Here the maximum shift of a host atom, outward shift of the neighbours and density of states near the Fermi level of 6 carbon vacancies are shown. Each value was calculated in the unnamed code, with PBEsol as the method.

```json
[
  {"crystal": "Hf3W3C5", "crystal structure": "Cm", "defect": "C vacancy (site 2 of 3), cell of 32 atoms", "max. shift of a host atom (Å)": 0.07, "mean outward shift of neighbours (Å)": 0.034, "DOS within 0.4 eV of the Fermi level (states/eV per atom)": 0.347},
  {"crystal": "ZrTa5C6", "crystal structure": "P-3m1", "defect": "C vacancy (site 1 of 3), cell of 47 atoms", "max. shift of a host atom (Å)": 0.04, "mean outward shift of neighbours (Å)": 0.042, "DOS within 0.4 eV of the Fermi level (states/eV per atom)": 0.296},
  {"crystal": "HfNbC2", "crystal structure": "P4/mmm", "defect": "C vacancy (next to 4 Hf and 2 Nb), cell of 31 atoms", "max. shift of a host atom (Å)": 0.14, "mean outward shift of neighbours (Å)": 0.079, "DOS within 0.4 eV of the Fermi level (states/eV per atom)": 0.283},
  {"crystal": "Si5C", "crystal structure": "I-4m2", "defect": "C vacancy, cell of 53 atoms", "max. shift of a host atom (Å)": 0.29, "mean outward shift of neighbours (Å)": -0.027, "DOS within 0.4 eV of the Fermi level (states/eV per atom)": 0.157},
  {"crystal": "Si3C", "crystal structure": "Imm2", "defect": "C vacancy, cell of 39 atoms", "max. shift of a host atom (Å)": 1.21, "mean outward shift of neighbours (Å)": -0.181, "DOS within 0.4 eV of the Fermi level (states/eV per atom)": 0.148},
  {"crystal": "Si6GeC5", "crystal structure": "Pmm2", "defect": "C vacancy (site 3 of 3), cell of 47 atoms", "max. shift of a host atom (Å)": 0.34, "mean outward shift of neighbours (Å)": -0.073, "DOS within 0.4 eV of the Fermi level (states/eV per atom)": 0.077}
]
```

In general, the maximum shift of a host atom tends to be smaller where the density of states near the Fermi level is higher. This is a tendency, not a strict rule. Not all crystals follow the trend, as the C vacancy in Hf3W3C5 and the C vacancy in ZrTa5C6 show. The density of states near the Fermi level is higher for the C vacancy in Hf3W3C5 (0.347 states/eV per atom versus 0.296 states/eV per atom), but the maximum shift of a host atom of the C vacancy in Hf3W3C5, 0.07 Å, is larger than that of the C vacancy in ZrTa5C6, 0.04 Å.